Screening of films that contain titanium by work function and density of states near the Fermi level

We ran AM05 calculations in SIESTA 5.4.2 for 14 films that contain titanium. The table gives the resulting work function and density of states near the Fermi level for each of them.

```
crystal            crystal structure                     film  work function (eV)  DOS within 0.2 eV of the Fermi level (states/eV per atom)
TiNbO4(100)                        –   10 Å, O at the surface                4.79                                                       0.43
Ti3Nb3Se2O10(100)                  –  10 Å, Se at the surface                5.15                                                       0.52
Ti3Nb3S2O10(100)                   –   10 Å, S at the surface                5.23                                                       0.52
TiNi2SiGe2(110)                    –   8 Å, Ti at the surface                3.82                                                       0.53
Ti3Fe2Ru(110)                      –  12 Å, Ru at the surface                4.36                                                       0.63
TiTaSi2(010)                       –   8 Å, Ta at the surface                3.59                                                       0.70
TiFe(110)                          –  12 Å, Fe at the surface                4.04                                                       0.73
HfTiSi2(010)                       –   8 Å, Hf at the surface                3.13                                                       0.73
Ti3ZnFe2(110)                      –  12 Å, Zn at the surface                4.31                                                       0.79
Ti3CrFe2(110)                      –  12 Å, Cr at the surface                4.41                                                       0.80
TiSi(010)                          –   8 Å, Ti at the surface                3.26                                                       0.83
TiMoSi2(010)                       –   8 Å, Mo at the surface                3.96                                                       0.85
Ti2O3(0001)                     R-3c                    9.3 Å                2.48                                                       1.03
TiRh(11-20)                     R-3m                    8.8 Å                3.35                                                       1.09
```

Sorting the table by density of states near the Fermi level shows that the work function mostly goes the other way, so a higher density of states near the Fermi level tends to go with a smaller work function. Compare Ti3CrFe2(110) with TiNi2SiGe2(110): the density of states near the Fermi level is higher for Ti3CrFe2(110) (0.80 states/eV per atom against 0.53 states/eV per atom), while the work function is larger (4.41 eV against 3.82 eV). TiMoSi2(010) and HfTiSi2(010) break the pattern as well: TiMoSi2(010) has the higher density of states near the Fermi level (0.85 states/eV per atom against 0.73 states/eV per atom), yet its work function is larger than that of HfTiSi2(010) (3.96 eV against 3.13 eV).